The mean nearest-neighbour distance and bulk modulus reported here for 16 crystals with the rock-salt structure are calculated values. They were obtained with the unnamed plane-wave code, using HSE06.

| crystal | mean nearest-neighbour distance (Å) | bulk modulus (GPa) |
|---|---|---|
| TaC | 2.224 | 352.64 |
| TaB | 2.288 | 270.53 |
| GaN | 2.105 | 250.63 |
| ZrC | 2.345 | 238.30 |
| TaGe | 2.609 | 168.56 |
| GaP | 2.557 | 101.62 |
| GaAs | 2.664 | 83.71 |
| CdS | 2.727 | 80.85 |
| AlSe | 2.709 | 73.07 |
| GaSe | 2.735 | 66.46 |
| MgSe | 2.733 | 66.30 |
| GaSb | 2.869 | 63.44 |
| PbS | 2.984 | 57.28 |
| InSe | 2.928 | 56.82 |
| GaTe | 2.925 | 54.27 |
| MgTe | 2.965 | 50.62 |

The bulk moduli and mean nearest-neighbour distances in the table are broadly anticorrelated: crystals with a higher bulk modulus mostly show a smaller mean nearest-neighbour distance. This trend is not followed by PbS and GaTe. For PbS, the bulk modulus is 57.28 GPa and the mean nearest-neighbour distance is 2.984 Å, while for GaTe they are 54.27 GPa and 2.925 Å. Thus the bulk modulus of PbS is higher, but its mean nearest-neighbour distance is larger.